Films with (11-20) faces: surface energy, band gap and ionisation energy

Below are the surface energy, band gap and ionisation energy of 10 films with (11-20) faces, each calculated with PBE using Quantum ESPRESSO.

| crystal | crystal structure | film | surface energy (J/m²) | band gap (eV) | ionisation energy (eV) |
|---|---|---|---|---|---|
| Al2Ga3As4P(11-20) | R3m | 6.0 Å | 0.69 | 0.387 | 5.23 |
| GaAlP2(11-20) | P3m1 | 3.9 Å | 0.61 | 2.101 | 5.87 |
| Al2Ga2InAs5(11-20) | R3m | 6.2 Å | 0.61 | 0.395 | 5.14 |
| Ga4InAs2P3(11-20) | R3m | 6.0 Å | 0.61 | 0.532 | 5.23 |
| MgCd4Se5(11-20) | R3m | 8.7 Å | 0.29 | 1.527 | 5.81 |
| ZnCd2SeS2(11-20) | P3m1 | 4.1 Å | 0.26 | 2.143 | 5.95 |
| Mg2PCl(11-20) | P3m1 | 7.9 Å | 0.56 | 1.533 | 5.01 |
| Al3Ga2SbAs4(11-20) | R3m | 4.1 Å | 0.46 | 1.658 | 5.34 |
| Al2In3SbAs4(11-20) | R3m | 8.6 Å | 0.42 | 1.028 | 4.95 |
| Al3Ga2As5(11-20) | R3m | 6.1 Å | 0.69 | 0.329 | 5.21 |

The band gap hardly differs between MgCd4Se5(11-20) (1.527 eV) and Mg2PCl(11-20) (1.533 eV), while the surface energy does, at 0.29 J/m² against 0.56 J/m². As a rule, the surface energy is lower where the band gap is larger, with some exceptions.

Compare GaAlP2(11-20) with Al2In3SbAs4(11-20): GaAlP2(11-20) has the larger band gap (2.101 eV versus 1.028 eV), but a surface energy (0.61 J/m²) that is higher than that of Al2In3SbAs4(11-20) (0.42 J/m²). The 6 crystals that contain gallium have a mean surface energy of 0.61 J/m². The others average 0.38 J/m².